Below you'll find 13 crystals of space group P-1 with their formation energy and band gap. These are calculated values. The method was PBE, run in SIESTA.

| crystal | formation energy (eV/atom) | band gap (eV) |
|---|---|---|
| TaW12Mo | −0.0377 | 0.00 |
| Hf4ZnAlGa5Ag | −0.3334 | 0.00 |
| Hf4ZnAl4Ga2Ag | −0.3826 | 0.00 |
| VW2MoSi8 | −0.4007 | 0.00 |
| TiW2MoSi8 | −0.4036 | 0.00 |
| ScAl2Ga2N5 | −0.9898 | 2.08 |
| Sc2Al3GaN6 | −1.3644 | 1.36 |
| Na4TaSb3O12 | −1.7044 | 1.71 |
| MgGe2O5 | −1.9031 | 2.02 |
| HfNF | −2.6238 | 2.88 |
| Y4Ti3NiO12 | −3.1534 | 0.00 |
| Y2TaNbO8 | −3.1862 | 2.28 |
| Y5Al3O12 | −3.3725 | 5.16 |

Y4Ti3NiO12 and Y2TaNbO8 have nearly the same formation energy, −3.1534 eV/atom and −3.1862 eV/atom. Their band gap differs clearly, 0.00 eV against 2.28 eV. Crystals with a higher formation energy mostly have a smaller band gap. It is a tendency, not a strict rule. Compare ScAl2Ga2N5 with Y4Ti3NiO12. ScAl2Ga2N5 has the higher formation energy of the two, −0.9898 eV/atom against −3.1534 eV/atom. Its band gap is still larger, 2.08 eV against 0.00 eV. The mean band gap is 0.00 eV for the 3 crystals that contain molybdenum. It is 1.75 eV for all others.

Not all of these crystals are known to be makeable. Calculations of this kind cannot settle that. Some exist only on paper.